The table below lists the surface energy, density of states near the Fermi level, work function and mean nearest-neighbour distance of 7 films with (0001) faces that contain titanium. All values were calculated with PBEsol in GPAW.

| crystal | crystal structure | film | surface energy (J/m²) | DOS within 0.2 eV of the Fermi level (states/eV per atom) | work function (eV) | mean nearest-neighbour distance (Å) |
|---|---|---|---|---|---|---|
| Ti2O3(0001) | R-3c | 9.3 Å | 1.9 | 1.01 | 3.19 | 1.9299 |
| Ti3N2(0001) | R-3c | 4.8 Å | 3.1 | 1.10 | 4.62 | 1.9402 |
| TiTa2(0001) | P-3m1 | 14.1 Å | 3.0 | 1.67 | 3.92 | 2.7030 |
| Ti(0001) | hcp | 11.5 Å | 2.2 | 1.44 | 4.57 | 2.7495 |
| HfTi3(0001) | P6_3/mmc | 9.3 Å | 2.1 | 1.57 | 4.48 | 2.7576 |
| ZrTi3(0001) | P6_3/mmc | 9.4 Å | 2.0 | 1.60 | 4.41 | 2.7749 |
| Ti3In(0001) | P6_3/mmc | 7.1 Å | 2.0 | 2.19 | 4.26 | 2.8489 |

Broadly speaking, the density of states near the Fermi level increases with the mean nearest-neighbour distance in this set, so that a larger mean nearest-neighbour distance generally means a higher density of states near the Fermi level. The trend does not hold for HfTi3(0001) and TiTa2(0001). Although the mean nearest-neighbour distance of HfTi3(0001) is larger (2.7576 Å compared with 2.7030 Å), its density of states near the Fermi level of 1.57 states/eV per atom is lower than the 1.67 states/eV per atom of TiTa2(0001). Of the crystals in the table, Ti3In(0001) has the highest density of states near the Fermi level, 2.19 states/eV per atom, and Ti2O3(0001) has the lowest, 1.01 states/eV per atom.